For 6 crystals of space group P6/mmm that contain boron, the elastic constant C12 and lattice parameter c given below were calculated with LDA using GPAW 26.7.0.

| crystal | C12 (GPa) | c (Å) |
|---|---|---|
| WB2 | 163.21 | 3.30 |
| TaB2 | 152.93 | 3.26 |
| MgB2 | 67.77 | 3.46 |
| YB2 | 50.86 | 3.79 |
| LuB2 | 54.09 | 3.62 |
| ScB2 | 54.16 | 3.45 |

On the whole, the elastic constant C12 falls as the lattice parameter c rises, though the trend admits exceptions. One departure from the trend concerns WB2 and TaB2. The lattice parameter c is 3.30 Å for WB2 and 3.26 Å for TaB2, while the elastic constant C12 is 163.21 GPa and 152.93 GPa respectively, so the elastic constant C12 of WB2 is higher. The elastic constant C12 is highest for WB2, with 163.21 GPa, and lowest for YB2, with 50.86 GPa.